The band gaps of crystals of space group P-6m2

None of the numbers in this table were measured. They are the band gaps of 14 crystals of space group P-6m2, computed with HSEsol in VASP 6.6.1. The atomic positions and cell shapes come from an earlier relaxation with PBEsol, a different method from the one used for the values themselves. Unlike the other columns, the mean atomic mass requires no calculation of the crystal. The formula alone fixes it.

```
crystal	band gap (eV)	mean atomic mass (u)
Sc2AlGaO6	4.92	28.26
Y2ScAlO6	4.83	34.57
LaAlO3	2.96	42.78
LaScO3	2.84	46.37
Ga2CuAuO4	1.45	57.99
Li2CuAgS2	1.30	41.57
KHfPBr2	1.05	81.67
Na6BiSb	0.55	58.59
Na6BiP	0.33	47.24
Na6BiAs	0.27	52.73
Cr2SbTe	0.00	88.34
KSnPBr2	0.00	69.72
GaIn2TlTe6	0.00	126.93
La2Be3P4	0.00	47.64
```

Consider Na6BiP 0.33 eV, Na6BiAs 0.27 eV, Na6BiSb 0.55 eV. As one element moves down its group, the band gap goes up at some steps and down at others. On the whole, the band gap and the mean atomic mass move in opposite directions: where the band gap is larger, the mean atomic mass is usually lower. Compare KHfPBr2 and La2Be3P4: the band gap is larger for KHfPBr2 (1.05 eV, against 0.00 eV), while the mean atomic mass is higher (81.67 u, against 47.64 u).